## Computed formation energy, effective electron mass and band gap for crystals of three elements

The table lists formation energy, effective electron mass and band gap for 6 crystals of three elements. We compute all values with WC in SIESTA 5.4.2.

| crystal | structure | formation energy (eV/atom) | electron mass (mₑ) | band gap (eV) |
|---|---|---|---|---|
| HfGeO4 | I-4m2 | -2.543 | 0.515 | 2.650 |
| Ag2PtCl6 | Fm-3m | -0.413 | 0.472 | 1.068 |
| Na7AgO4 | R-3m | -0.989 | 0.445 | 0.997 |
| Na6S5O | P3 | -0.967 | 0.391 | 0.804 |
| LiBeBi | P4/nmm | -0.041 | 0.298 | 0.313 |
| GaAlAs2 | Cm | -0.399 | 0.070 | 1.052 |

The band gap spans from 0.313 eV for LiBeBi to 2.650 eV for HfGeO4. The table shows the effective electron mass mostly following the band gap: larger band gap, larger effective electron mass. Compare GaAlAs2 with Na6S5O: the band gap of GaAlAs2 is larger (1.052 eV against 0.804 eV), and still its effective electron mass is smaller, at 0.070 mₑ against 0.391 mₑ. Among these crystals, 3 contain oxygen. Their band gap averages 1.484 eV, while the rest average 0.811 eV.